## Crystals that contain niobium: maximum atomic spin moments

The table lists the maximum atomic spin moments of 8 crystals that contain niobium, calculated with PBEsol in Quantum ESPRESSO 7.5. Before the calculations, the structures were relaxed using PBE. Unlike the other columns, the mean atomic mass comes from the formula alone.

| crystal | structure | mean atomic mass (u) | max. spin moment of an atom (μB) |
|---|---|---|---|
| Ba2NbFeO6 | Amm2 | 51.9 | 3.40 |
| Nb2CrN3 | I4/mmm | 46.6 | 2.30 |
| NbV2WO8 | Pmmm | 42.2 | 1.39 |
| TaNb2VSe8 | Cmmm | 87.5 | 1.25 |
| NbVCrN3 | P-62c | 39.6 | 1.14 |
| NbVCrN3 | P-6 | 39.6 | 1.13 |
| Sr2NbRuO6 | I4/m | 46.5 | 0.59 |
| ZrTiNbO6 | P3m1 | 36.4 | 0.41 |

The maximum atomic spin moment of Ba2NbFeO6 is the largest in the table, at 3.40 μB, and that of ZrTiNbO6 the smallest, at 0.41 μB. As a tendency, a higher mean atomic mass goes with a larger maximum atomic spin moment.

TaNb2VSe8 and Nb2CrN3 run against this: TaNb2VSe8 has the higher mean atomic mass (87.5 u against 46.6 u), yet its maximum atomic spin moment is smaller, 1.25 μB against 2.30 μB. Compare Nb2CrN3 and Sr2NbRuO6: close in mean atomic mass (46.6 u, 46.5 u), they are well apart in maximum atomic spin moment (2.30 μB, 0.59 μB).

Such calculations cannot confirm that all of these crystals can be made. Some have so far existed only on paper.